Table of computed band gap and effective hole mass for crystals of three elements

We compute the band gap and effective hole mass of 15 crystals of three elements with PBE+D3, using SIESTA, and collect the results in the table below. The crystal structures come from a prior relaxation with PBEsol. The mean atomic mass does not come from the calculations but follows directly from the formula.

| crystal | mean atomic mass (u) | band gap (eV) | hole mass (mₑ) |
|---|---|---|---|
| LiCuS (P4_2/mmc) | 34.2 | 0.68 | 0.301 |
| AlInO3 (R3c) | 38.0 | 2.52 | 3.007 |
| CsSrCl3 (Cmcm) | 65.4 | 5.63 | 1.619 |
| MgSiN2 (Pna2_1) | 20.1 | 4.21 | 1.394 |
| Ga8AsP7 (Cm) | 53.1 | 0.76 | 0.212 |
| Ba2CaAs2 (Cmc2_1) | 92.9 | 1.03 | 0.456 |
| GaAlSb2 (P3m1) | 85.1 | 0.43 | 0.105 |
| Al8AsP7 (Cm) | 31.7 | 0.60 | 0.310 |
| ZnIn2Se4 (Ama2) | 87.3 | 0.86 | 0.461 |
| AlGa3O6 (R3) | 33.2 | 3.30 | 1.520 |
| Ga3AsP2 (P3m1) | 57.7 | 1.34 | 0.178 |
| Ge2SiN4 (P2_1/m) | 32.8 | 2.82 | 1.323 |
| In8AsP7 (Cm) | 75.6 | 0.61 | 0.139 |
| Ag3IBr2 (I4/mmm) | 101.7 | 0.87 | 0.390 |
| NaBS2 (P2_1/c) | 24.5 | 2.05 | 0.756 |

The band gap and the effective hole mass follow a common trend: where the band gap is larger, the effective hole mass is usually larger too. MgSiN2 and AlInO3 illustrate a departure: the band gap is 4.21 eV for MgSiN2 and 2.52 eV for AlInO3, but the effective hole mass of MgSiN2 (1.394 mₑ) is smaller than that of AlInO3 (3.007 mₑ). The trend also fails for Ga3AsP2 relative to Al8AsP7. For Ga3AsP2 we obtain a band gap of 1.34 eV and an effective hole mass of 0.178 mₑ, and for Al8AsP7 the values are 0.60 eV and 0.310 mₑ. Thus Ga3AsP2 has the larger band gap but the smaller effective hole mass. In the series Al8AsP7 0.310 mₑ, Ga8AsP7 0.212 mₑ, In8AsP7 0.139 mₑ, one element moves down its group of the periodic table, and the effective hole mass decreases with every step. We split the table into the 5 crystals that contain arsenic and the others. Their mean effective hole mass is 0.259 mₑ and 1.088 mₑ, respectively. The largest effective hole mass belongs to AlInO3 (3.007 mₑ) and the smallest effective hole mass to GaAlSb2 (0.105 mₑ).

As is common for PBE+D3, the calculated band gaps tend to be smaller than the measured values.